## Calculated formation energy, mean nearest-neighbour distance and density of crystals of space group Pmm2

Values of formation energy, mean nearest-neighbour distance and density were computed with PBEsol in Quantum ESPRESSO 7.5 for 12 crystals of space group Pmm2. They are listed below. The column of mean atomic mass is derived from the formula of each crystal rather than calculated.

```
crystal       formation energy (eV/atom)  mean nearest-neighbour distance (Å)  mean atomic mass (u)  density (g/cm³)
Sr2ZrNbO6                          −3.13                               2.1912                 45.54             5.59
Au12Sn3Sb                          −0.05                               2.9009                177.60            15.91
Ni3Si2Ge                           −0.43                               2.3247                 50.81             7.15
Zr3Zn                              −0.03                               2.9808                 84.76             6.99
Al8Co3Cu3Rh2                       −0.58                               2.4902                 49.32             6.65
HfTiSiGe                           −0.53                               2.6643                 81.77             8.34
Zr2TiVSi4                          −0.58                               2.5639                 49.20             5.16
HfTa2NbN4                          −1.41                               2.2102                 86.17            13.17
TiNbVMoSi4                         −0.40                               2.5562                 50.00             5.77
TiSnSeO2                           −1.66                               2.1210                 55.51             5.35
ZrHfSi2O8                          −2.74                               1.8596                 37.82             5.62
In4Sb3P                            −0.08                               2.6867                106.94             5.55
```

The mean nearest-neighbour distance ranges from 1.8596 Å for ZrHfSi2O8 to 2.9808 Å for Zr3Zn. The formation energy and the mean nearest-neighbour distance tend to increase together: crystals with a higher formation energy mostly have a larger mean nearest-neighbour distance. One exception is Ni3Si2Ge. Its formation energy is higher than that of Zr2TiVSi4 (−0.43 eV/atom against −0.58 eV/atom), but its mean nearest-neighbour distance, 2.3247 Å, is smaller than that of Zr2TiVSi4, 2.5639 Å. TiNbVMoSi4 and HfTiSiGe also deviate from the trend: TiNbVMoSi4 has the higher formation energy (−0.40 eV/atom against −0.53 eV/atom), but its mean nearest-neighbour distance is smaller (2.5562 Å against 2.6643 Å).